Below are PBEsol values of maximum gap near the Fermi level and maximum atomic spin moment for 12 point defects in crystals that contain niobium, obtained with GPAW. All crystal structures had been relaxed with PBE prior to these calculations.

```
crystal     crystal structure                                             defect  max. gap near the Fermi level (eV)  max. spin moment of an atom (μB)
YNbSi2O8                I-4m2                                             25% Ga                                2.37                             0.084
KNbF6                P4_2/mcm                         Sn-doped, cell of 32 atoms                                5.33                             0.118
Li16Nb2N8O                R-3                   N interstitial, cell of 28 atoms                                1.13                             0.165
Ta3NbO10                   Cm                                              10% N                                0.66                             0.224
Li2TaNbO6                  R3                         As-doped, cell of 40 atoms                                1.33                             0.229
Y2TaNbO8                   C2                                            12.5% N                                2.51                             0.244
Li2NbBiO6                 R-3                                            16.7% P                                0.39                             0.273
LaYNb2O8                   C2  La-on-Nb antisite (site 2 of 2), cell of 24 atoms                                2.67                             0.291
Mg2NbAlO6                  R3                                             25% Au                                1.92                             0.449
LiNbO3                    R3c                Li-on-Nb antisite, cell of 40 atoms                                2.67                             0.547
Mg4NbAlO8                 I-4                   H interstitial, cell of 29 atoms                                3.17                             0.564
TaNbO5                 P2_1/m                       Ta vacancy, cell of 27 atoms                                1.43                             0.610
```

The maximum gap near the Fermi level is largest for Sn-doped KNbF6, at 5.33 eV, and smallest for Li2NbBiO6 with 16.7% P, at 0.39 eV. Maximum gap near the Fermi level and maximum atomic spin moment show no clear relation in this table.